### Calculated density of states near the Fermi level, distance to the site's neighbours, maximum atomic spin moment and substitution energy of point defects in crystals that contain cobalt

The table covers 10 point defects in crystals that contain cobalt. Their density of states near the Fermi level, distance to the site's neighbours, maximum atomic spin moment and substitution energy were obtained from calculations with PBEsol in the unnamed plane-wave code.

<table>
<tr><th>crystal</th><th>crystal structure</th><th>defect</th><th>DOS within 0.4 eV of the Fermi level (states/eV per atom)</th><th>mean distance to neighbours (Å)</th><th>max. spin moment of an atom (μB)</th><th>substitution energy (eV)</th></tr>
<tr><td>GdCo5</td><td>P6/mmm</td><td>Y-doped, cell of 36 atoms</td><td>1.48</td><td>3.0000</td><td>6.76</td><td>-0.199</td></tr>
<tr><td>TaCo2</td><td>cubic Laves</td><td>Rh-doped, cell of 24 atoms</td><td>1.38</td><td>2.4226</td><td>0.35</td><td>0.083</td></tr>
<tr><td>TiCo3</td><td>Cu3Au type</td><td>Mn-doped, cell of 32 atoms</td><td>1.31</td><td>2.4162</td><td>0.00</td><td>1.023</td></tr>
<tr><td>Mn2Fe2Co</td><td>I4mm</td><td>Pt-doped, cell of 25 atoms</td><td>1.21</td><td>2.5302</td><td>2.41</td><td>-0.055</td></tr>
<tr><td>Co</td><td>fcc</td><td>Sb-doped, cell of 27 atoms</td><td>1.12</td><td>2.5587</td><td>1.69</td><td>0.368</td></tr>
<tr><td>TaNb2Co3</td><td>P4/mmm</td><td>Zr-doped, cell of 24 atoms</td><td>1.11</td><td>2.7010</td><td>1.37</td><td>-0.409</td></tr>
<tr><td>CoSe</td><td>NiAs type</td><td>Sb-doped, cell of 36 atoms</td><td>0.92</td><td>2.6567</td><td>0.80</td><td>2.742</td></tr>
<tr><td>Fe2CoPd</td><td>P4/mmm</td><td>Ga-doped, cell of 32 atoms</td><td>0.82</td><td>2.6446</td><td>2.80</td><td>-1.060</td></tr>
<tr><td>NbAlCo2</td><td>Heusler</td><td>Ni-doped, cell of 32 atoms</td><td>0.57</td><td>2.5544</td><td>1.04</td><td>0.189</td></tr>
<tr><td>MnCo2Si</td><td>Heusler</td><td>As-doped, cell of 32 atoms</td><td>0.39</td><td>2.4282</td><td>2.99</td><td>1.336</td></tr>
</table>

The density of states near the Fermi level ranges from 0.39 states/eV per atom for As-doped MnCo2Si to 1.48 states/eV per atom for Y-doped GdCo5. Substitution energy and density of states near the Fermi level show no consistent trend with respect to each other here.

The energies refer to neutral defects and to atoms taken from or given to the pure elements.